For 13 crystals that contain rubidium, the band gaps were calculated with WC using FLEUR MaX-R8.1, and the results are collected below. The geometries come from a prior relaxation with PBE. The mean atomic mass is taken from the formulas. It is not an output of the calculations.

| crystal | mean atomic mass (u) | band gap (eV) |
|---|---|---|
| RbAu (CsCl type) | 141.22 | 0.4 |
| RbPbBr3 (cubic perovskite) | 106.48 | 1.7 |
| RbGeIBr2 (P4/mmm) | 88.96 | 0.4 |
| Rb2SeBr6 (Fm-3m) | 81.04 | 1.7 |
| RbAg3O2 (P-3m1) | 73.51 | 1.3 |
| CsRbCl2 (R-3m) | 72.32 | 4.8 |
| CsRbF2 (R-3m) | 64.09 | 5.4 |
| Rb2NaBiCl6 (P4/mmm) | 61.56 | 1.5 |
| CsRbCd2F6 (Fm-3m) | 55.72 | 3.1 |
| RbF (P6_3/mmc) | 52.23 | 5.1 |
| Rb2HCl (P4/mbm) | 51.85 | 3.2 |
| Rb2KGaF6 (Fm-3m) | 39.37 | 5.9 |
| RbKH2 (P4/mmm) | 31.65 | 2.7 |

The 4 crystals that contain fluorine have a mean band gap of 4.9 eV, the others one of 2.0 eV. Crystals with a larger band gap tend to have a lower mean atomic mass.

Exceptions exist. One is CsRbF2, whose band gap of 5.4 eV is larger than the 2.7 eV of RbKH2, while its mean atomic mass of 64.09 u is higher than the 31.65 u of RbKH2. The same kind of exception is seen for RbPbBr3 relative to RbAg3O2. The band gap of RbPbBr3 is larger at 1.7 eV versus 1.3 eV, yet its mean atomic mass of 106.48 u is higher than the 73.51 u found for RbAg3O2. With WC, calculated band gaps usually fall short of measurement.